### The minimum direct gap and mean nearest-neighbour distance of films that contain sulfur

We calculated the minimum direct gap and mean nearest-neighbour distance of 6 films that contain sulfur. The calculations used PBEsol and were run in GPAW.

| crystal | crystal structure | film | minimum direct gap (eV) | mean nearest-neighbour distance (Å) |
|---|---|---|---|---|
| BaSnS2(010) | P2_1/c | 12.1 Å | 1.81 | 2.6834 |
| InTlS2(11-20) | P6_3/mmc | 5.7 Å | 1.02 | 2.6022 |
| Ge2TeS(010) | Cm | 10.0 Å | 0.66 | 2.5091 |
| TaCuS3(001) | Pnma | 17.5 Å | 0.32 | 2.2666 |
| GePbSeS(100) | Pmn2_1 | 4.0 Å | 1.36 | 2.6399 |
| ZnCd3Se2S2(010) | Cm | 10.3 Å | 1.66 | 2.4276 |

As a tendency, the mean nearest-neighbour distance is larger in crystals whose minimum direct gap is larger. ZnCd3Se2S2(010) and InTlS2(11-20) break the tendency. With 1.66 eV, ZnCd3Se2S2(010) has a larger minimum direct gap than InTlS2(11-20), which has 1.02 eV. Yet the mean nearest-neighbour distance of ZnCd3Se2S2(010), 2.4276 Å, is smaller than that of InTlS2(11-20), 2.6022 Å. Of all crystals in the table, BaSnS2(010) has the largest minimum direct gap and TaCuS3(001) the smallest.